### Table of maximum zone-centre phonon frequency without LO shift, transverse speed of sound, shear modulus and minimum optical phonon frequency for crystals that contain oxygen

The table holds calculated maximum zone-centre phonon frequency without LO shift, transverse speed of sound, shear modulus and minimum optical phonon frequency for 11 crystals that contain oxygen. The method was rigid-ion Morse, and the program was LAMMPS.

| crystal | max. phonon at Γ, no LO shift (cm⁻¹) | transverse speed of sound (km/s) | shear modulus (GPa) | min. optical phonon at Γ (cm⁻¹) |
|---|---|---|---|---|
| ScAlO3 (P4/mbm) | 874.94 | 5.33 | 115 | -136.6 |
| Mg4Zn3O7 (R3m) | 721.82 | 4.53 | 106 | 76.8 |
| MgSiO3 (R32) | 914.38 | 4.53 | 75 | 177.8 |
| BaSc2TiO6 (Imm2) | 871.50 | 3.56 | 61 | 121.7 |
| SiSn3O8 (P2) | 874.81 | 3.91 | 99 | 146.2 |
| Zr3GeO8 (Pmmm) | 1015.36 | 4.51 | 111 | -28.4 |
| Sr3ZnO4 (Pm-3m) | 485.17 | 2.97 | 46 | -238.0 |
| Mg4SiGeO8 (I-4) | 887.93 | 3.21 | 33 | 115.8 |
| Al2SnO5 (Pnma) | 940.48 | 3.84 | 68 | -94.9 |
| MnZn5O6 (Cm) | 658.00 | 2.49 | 34 | 87.6 |
| LiTiCrO4 (Imma) | 841.44 | 4.50 | 77 | 128.7 |

- There is a trend. A higher shear modulus tends to go with a higher transverse speed of sound.
- Compare SiSn3O8 and MgSiO3. The shear modulus is higher for SiSn3O8, 99 GPa against 75 GPa. Still, the transverse speed of sound of SiSn3O8 is lower, 3.91 km/s against 4.53 km/s.
- Take the 3 crystals that contain zinc. Their transverse speed of sound is 3.33 km/s on average. The remaining crystals average 4.17 km/s.

Some entries in the table carry a minus sign. These are imaginary frequencies, written as negative numbers. We conclude that the structure is not stable in this form.